## Computed maximum shift of a host atom, outward shift of the neighbours and defect formation energy, point defects in crystals that contain cadmium

Scope: 7 point defects in crystals that contain cadmium. Quantities: maximum shift of a host atom, outward shift of the neighbours and defect formation energy. Method: PET-OMat-S, run in UPET.

```
crystal	crystal structure	defect	max. shift of a host atom (Å)	mean outward shift of neighbours (Å)	defect formation energy (eV)
BaCd2Sb2	P-3m1	Ba vacancy, cell of 29 atoms	0.072	-0.036	3.5
MgCdS2	P3m1	Cd vacancy, cell of 35 atoms	0.115	-0.068	4.0
ZnCdTe2	R3m	Cd-on-Te antisite (next to 3 Cd and 1 Zn), cell of 28 atoms	0.197	0.051	2.7
Zn2Cd2Te3Se	Pmm2	Zn vacancy, cell of 31 atoms	0.222	-0.146	2.2
BeCdSn2As4	I-42m	Sn vacancy, cell of 31 atoms	0.268	-0.253	3.4
Cd2SeS	P-4m2	Se vacancy, cell of 31 atoms	0.714	-0.178	2.7
CdHgS2	Cm	S vacancy (site 1 of 6), cell of 35 atoms	0.757	-0.101	1.6
```

The maximum shift of a host atom and the defect formation energy tend to move in opposite directions. Where the maximum shift of a host atom is larger, the defect formation energy is mostly lower. One exception is the Sn vacancy in BeCdSn2As4 against the Cd-on-Te antisite in ZnCdTe2: the Sn vacancy in BeCdSn2As4 has the larger maximum shift of a host atom (0.268 Å against 0.197 Å), yet its defect formation energy is higher (3.4 eV against 2.7 eV). The extremes of maximum shift of a host atom are 0.757 Å for the S vacancy in CdHgS2 and 0.072 Å for the Ba vacancy in BaCd2Sb2. Conventions: neutral defects, atoms exchanged with the pure elements.